### Crystals that contain zirconium and their minimum direct gaps

Table entries give the minimum direct gaps for 12 crystals that contain zirconium. These values come from LDA calculations carried out in GPAW 26.7.0. Unlike the other columns, the mean atomic mass comes from the formula alone.

| crystal | structure | mean atomic mass (u) | minimum direct gap (eV) |
|---|---|---|---|
| Zr2HfO6 | P-3m1 | 50.8 | 3.7 |
| ZrHf3O8 | Pmm2 | 62.9 | 4.4 |
| ZrHf2Pb3O9 | P4/mmm | 80.9 | 2.3 |
| Sr3ZrHfTiO9 | Amm2 | 48.3 | 2.9 |
| MgZrO3 | P4mm | 32.7 | 2.4 |
| ZrHf2GeO8 | Amm2 | 54.1 | 2.7 |
| ZrHf2SiO8 | Amm2 | 50.4 | 3.5 |
| ZrHf2TiO8 | Amm2 | 52.0 | 2.9 |
| ZrTi2Pb3O9 | Cm | 63.5 | 2.3 |
| ZrS2 | P6_3mc | 51.8 | 1.3 |
| ZrHfTiO6 | P3m1 | 46.0 | 2.1 |
| Zr3SiO8 | Pmm2 | 35.8 | 3.0 |

There is no discernible relation between the mean atomic mass and the minimum direct gap in these data. The mean atomic mass hardly separates ZrHf2TiO8 (52.0 u) from ZrS2 (51.8 u). The minimum direct gap does, with 2.9 eV against 1.3 eV.